The following table holds the Debye temperature, elastic constant C33 and elastic constant C13 of 7 crystals of space group P4/mmm. All values come from calculations with SevenNet-l3i5 in SevenNet 0.13.0.

```json
[
  {"crystal": "CaCuSe2", "elastic Debye temperature (K)": 200.17, "C33 (GPa)": 60.45, "C13 (GPa)": 15},
  {"crystal": "Eu2TeS", "elastic Debye temperature (K)": 207.30, "C33 (GPa)": 93.56, "C13 (GPa)": 10},
  {"crystal": "TiTaMo6", "elastic Debye temperature (K)": 264.74, "C33 (GPa)": 299.18, "C13 (GPa)": 188},
  {"crystal": "Ba2NbFeO6", "elastic Debye temperature (K)": 500.79, "C33 (GPa)": 193.39, "C13 (GPa)": 89},
  {"crystal": "NaLaZr2O6", "elastic Debye temperature (K)": 501.66, "C33 (GPa)": 309.88, "C13 (GPa)": 101},
  {"crystal": "TaVC2", "elastic Debye temperature (K)": 587.43, "C33 (GPa)": 690.98, "C13 (GPa)": 161},
  {"crystal": "LaScAl2O6", "elastic Debye temperature (K)": 634.17, "C33 (GPa)": 328.30, "C13 (GPa)": 132}
]
```

Sorting by elastic constant C33, we find that the Debye temperature mostly rises along with it. A comparison of TiTaMo6 and Ba2NbFeO6 runs against this tendency. TiTaMo6 has the higher elastic constant C33 of the two (299.18 GPa against 193.39 GPa), while its Debye temperature (264.74 K) is lower than that of Ba2NbFeO6 (500.79 K).